**Overview of band gaps in crystals that contain lanthanum**

This page collects the band gaps of 6 crystals that contain lanthanum, as calculated with AM05 in Quantum ESPRESSO 7.5. The crystal structures were relaxed beforehand with HSE06. No calculation is needed for the mean atomic mass, which is fixed by the chemical formula.

| crystal | structure | mean atomic mass (u) | band gap (eV) |
|---|---|---|---|
| LaYSi2O7 | C2/m | 36.0 | 4.78 |
| LaGa2Ag3O6 | C2/m | 58.2 | 0.99 |
| LaAgO2 | R-3m | 69.7 | 2.90 |
| La2ScInO6 | C2/m | 53.4 | 4.23 |
| LaYSi2O7 | C2 | 36.0 | 4.87 |
| LaYSi2O7 | C2/c | 36.0 | 4.76 |

The band gap ranges from 0.99 eV for LaGa2Ag3O6 up to 4.87 eV for LaYSi2O7 (C2). Broadly speaking, crystals whose band gap is larger mostly have a lower mean atomic mass. Comparing LaAgO2 and LaGa2Ag3O6 shows an exception. The band gap is larger for LaAgO2 (2.90 eV) than for LaGa2Ag3O6 (0.99 eV). The mean atomic mass, however, is higher for LaAgO2 (69.7 u) than for LaGa2Ag3O6 (58.2 u). Of the crystals in the table, 3 contain silicon. Their mean band gap is 4.80 eV, while that of the others is 2.71 eV.